We ran PBE calculations in the unnamed plane-wave code on 10 crystals that contain boron, and the table shows the resulting density and volume per atom. While the other values are calculated, the mean atomic mass is read off from the composition given by the formula.

| crystal | mean atomic mass (u) | density (g/cm³) | volume per atom (Å³) |
|---|---|---|---|
| GaB3As4 (P-43m) | 50.2 | 5.2 | 16.2 |
| PdB6 (Fm-3m) | 24.5 | 3.8 | 10.7 |
| Al2B2As (P6/mmm) | 30.1 | 3.3 | 15.1 |
| B3As2 (R-3m) | 36.5 | 5.2 | 11.6 |
| GaB2As3 (P3m1) | 52.7 | 5.2 | 16.9 |
| B2O (P-3m1) | 12.5 | 1.9 | 10.9 |
| SiB6 (Amm2) | 13.3 | 2.6 | 8.6 |
| B3N2 (Pm-3m) | 12.1 | 2.7 | 7.5 |
| W3B (Cu3Au type) | 140.6 | 16.7 | 14.0 |
| B3As5 (Immm) | 50.9 | 4.9 | 17.3 |

The highest density in the table belongs to W3B (16.7 g/cm³), and the lowest to B2O (1.9 g/cm³). There is a general tendency for the mean atomic mass to be higher in crystals whose density is higher, with some exceptions. B3As2 and B3As5 break the pattern: B3As2 has the higher density of the two (5.2 g/cm³ versus 4.9 g/cm³), and still its mean atomic mass (36.5 u) is lower than that of B3As5 (50.9 u). Density is the mean atomic mass divided by the volume per atom, so the lower density of B3As5 compared with B3As2, despite its heavier atoms, comes down to space: 17.3 Å³ per atom for B3As5 against 11.6 Å³ for B3As2.